**Calculated formation energy and band gap on the k-point mesh of crystals of space group P2_1/c that contain oxygen**

The table lists the formation energy and band gap on the k-point mesh of 13 crystals of space group P2_1/c that contain oxygen, calculated with PBE+U in VASP. Gaps under 0.1 eV are given as zero. Mean atomic mass: computed from the formula, independent of the calculations.

| crystal | mean atomic mass (u) | formation energy (eV/atom) | gap on the k-point mesh (eV) |
|---|---|---|---|
| Li2MnC2O6 | 17.2 | -2.109 | 3.83 |
| Ba2FeB2O6 | 40.7 | -2.873 | 3.48 |
| LiFe3O2F6 | 26.7 | -2.500 | 2.62 |
| FeSO3F | 25.8 | -1.847 | 2.13 |
| LiYCrO4 | 30.3 | -2.810 | 1.98 |
| Mn2FeAs2O8 | 34.1 | -1.863 | 1.89 |
| Nd2NiPtO6 | 63.8 | -2.510 | 1.86 |
| Dy2CoPtO6 | 67.5 | -2.601 | 1.79 |
| La2VNiO6 | 48.3 | -3.018 | 1.65 |
| Tb2MnCrO6 | 52.1 | -3.107 | 0.99 |
| Cs2RbVO3 | 64.3 | -1.835 | 0.88 |
| Y2NiRuO6 | 43.4 | -2.683 | 0.00 |
| Ca2CoOsO6 | 42.5 | -2.288 | 0.00 |

Although Mn2FeAs2O8 and Nd2NiPtO6 nearly agree in band gap on the k-point mesh, at 1.89 eV and 1.86 eV, their values of mean atomic mass are distinct: 34.1 u and 63.8 u. Crystals with a larger band gap on the k-point mesh tend to have a lower mean atomic mass.

The trend does not hold for Dy2CoPtO6 relative to Y2NiRuO6: band gap on the k-point mesh 1.79 eV against 0.00 eV, mean atomic mass 67.5 u against 43.4 u. The crystal with the larger band gap on the k-point mesh thus has the higher mean atomic mass. Crystals that contain lithium (3 in the table) average 2.81 eV in band gap on the k-point mesh, against 1.47 eV for the others.